The 15 germanium-doped crystals in the table below were treated with SevenNet-0 in SevenNet 0.13.0, and their calculated distance to the site's neighbours, change in volume per atom and substitution energy are listed.

\begin{tabular}{lrrrrr}
\hline
crystal & crystal structure & defect & mean distance to neighbours (Å) & change in volume (\%) & substitution energy (eV) \\
\hline
Zr2InC & P6\_3/mmc & Ge-doped, cell of 32 atoms & 3.2422 & -0.98 & -0.15 \\
TiAl2 & I4\_1/amd & Ge-doped, cell of 24 atoms & 2.8517 & -0.20 & -0.25 \\
Al2Ru & P4/mmm & Ge-doped, cell of 24 atoms & 2.8196 & 0.09 & 0.24 \\
ZrCuSi2 & P4/nmm & Ge-doped, cell of 32 atoms & 2.7427 & 0.40 & -0.01 \\
LiGaTe2 & I-42d & Ge-doped, cell of 40 atoms & 2.6859 & 0.19 & 0.79 \\
CoSi & P2\_13 & Ge-doped, cell of 32 atoms & 2.5730 & 0.76 & 0.89 \\
YSc2N3 & P-3m1 & Ge-doped, cell of 24 atoms & 2.5663 & 6.18 & 5.58 \\
Sc3InN4 & Cmmm & Ge-doped, cell of 32 atoms & 2.5225 & 5.22 & 5.21 \\
CaMnSi & P4/nmm & Ge-doped, cell of 24 atoms & 2.5099 & 0.55 & -0.01 \\
Al4SbAsP2 & P-42m & Ge-doped, cell of 32 atoms & 2.4744 & 0.92 & 1.25 \\
Na3PSe4 & P-42\_1c & Ge-doped, cell of 32 atoms & 2.3947 & 0.21 & -0.27 \\
Ca3Zn2Cu2P4 & P-3m1 & Ge-doped, cell of 33 atoms & 2.3795 & 1.03 & 1.35 \\
Sc2InN3 & P-3m1 & Ge-doped, +3\% biaxial strain in the (0001) plane, cell of 24 atoms & 2.2887 & -0.86 & 0.87 \\
Si2PbC3 & Imm2 & Ge-doped, cell of 30 atoms & 1.9912 & 1.08 & 1.23 \\
AlGa5N6 & P3m1 & Ge-doped, cell of 48 atoms & 1.9300 & 0.40 & 1.13 \\
\hline
\end{tabular}

Of the crystals considered, Ge-doped YSc2N3 has the highest substitution energy, at 5.58 eV, whereas Ge-doped Na3PSe4, at -0.27 eV, has the lowest. Broadly speaking, the substitution energy follows the change in volume per atom: where one is larger, the other is usually higher. Ge-doped Na3PSe4 and Ge-doped Sc2InN3 depart from this pattern: with 0.21 % against -0.86 %, Ge-doped Na3PSe4 has the larger change in volume per atom, yet its substitution energy of -0.27 eV is lower than the 0.87 eV found for Ge-doped Sc2InN3. Another departure from the tendency concerns Ge-doped ZrCuSi2 and Ge-doped LiGaTe2, with change in volume per atom values of 0.40 % and 0.19 % and substitution energy values of -0.01 eV and 0.79 eV, respectively, so that the larger change in volume per atom is here accompanied by the lower substitution energy.

Only neutral defects are considered, and atoms are taken from or returned to the pure elements.